## Calculated change in volume per atom, distance to the site's neighbours and maximum gap near the Fermi level of point defects in crystals that contain molybdenum

Calculated change in volume per atom, distance to the site's neighbours and maximum gap near the Fermi level for 7 point defects in crystals that contain molybdenum. Method: PBEsol. Code: VASP 6.6.1.

\begin{tabular}{lrrrrr}
\hline
crystal & crystal structure & defect & change in volume (\%) & mean distance to neighbours (Å) & max. gap near the Fermi level (eV) \\
\hline
W3MoO12 & P4 & 4.17\% N & 0.660 & 1.808 & 0.2 \\
CaCdMo2O8 & I-4 & Ta-doped, cell of 24 atoms & 0.017 & 1.879 & 2.5 \\
Mg3MoN4 & Pmn2\_1 & As-doped, cell of 32 atoms & 4.633 & 2.462 & 2.1 \\
Li2ZrMoO6 & R3 & Ta-doped, cell of 40 atoms & 0.614 & 1.998 & 3.1 \\
HfFe2MoSb2 & R3m & Sc-doped, cell of 24 atoms & 0.135 & 2.825 & 0.4 \\
BaMoO4 & I4\_1/a & 25\% Sr & -2.937 & 2.645 & 3.9 \\
CaMoO4 & I4\_1/a & Sc-doped, cell of 48 atoms & -2.729 & 2.258 & 3.1 \\
\hline
\end{tabular}

Crystals with a larger change in volume per atom mostly have a smaller maximum gap near the Fermi level. Not without exceptions. Not all pairs follow. For Ta-doped Li2ZrMoO6, change in volume per atom is 0.614 % and maximum gap near the Fermi level is 3.1 eV. For Ta-doped CaCdMo2O8, change in volume per atom is 0.017 % and maximum gap near the Fermi level is 2.5 eV. So the larger change in volume per atom comes with the larger maximum gap near the Fermi level here. BaMoO4 with 25% Sr has the largest maximum gap near the Fermi level in the table, 3.9 eV. W3MoO12 with 4.17% N has the smallest, 0.2 eV.